# Median optical transition energy, reflectance at 589 nm and refractive index at 193 nm of crystals of four elements

With r2SCAN (shifted to the G0W0@r2SCAN gap) in VASP, the median optical transition energy, reflectance at 589 nm and refractive index at 193 nm were calculated for 8 crystals of four elements. The table collects the results. No calculation is needed for the mean atomic mass, which follows from the formula alone.

```
crystal             median optical transition energy (eV)  mean atomic mass (u)  reflectance at 589 nm (%)  refractive index at 193 nm
Sc2In2N3F3 (C2)                                     7.010                  41.9                      15.04                       2.002
Ba2ZrTiO6 (P4/mmm)                                  9.440                  51.0                      14.01                       2.081
Ba2HfTiO6 (P4/mmm)                                  9.664                  59.7                      13.71                       2.002
Sr2ZrTiO6 (P4/mmm)                                  9.375                  41.0                      12.55                       1.944
Ca2ZrTiO6 (P4/mmm)                                  8.969                  31.5                      12.29                       2.091
Ba2ZrHfO6 (P4/mmm)                                 10.574                  64.0                      11.60                       2.674
LaScAl2O6 (P-3m1)                                  11.335                  33.4                       9.64                       2.482
Li8GeSnO8 (Amm2)                                   12.695                  20.8                       5.95                       1.995
```

Across the table, a lower median optical transition energy is mostly found in crystals whose reflectance at 589 nm is higher. One exception is Ba2ZrTiO6: its reflectance at 589 nm is higher than that of Ca2ZrTiO6 (14.01 % against 12.29 %), yet its median optical transition energy is higher, at 9.440 eV against 8.969 eV. A mean reflectance at 589 nm of 13.14 % is found for the 4 crystals that contain titanium, and one of 10.56 % for all others. These results say nothing about whether each crystal can be made. A number of them exist only on paper.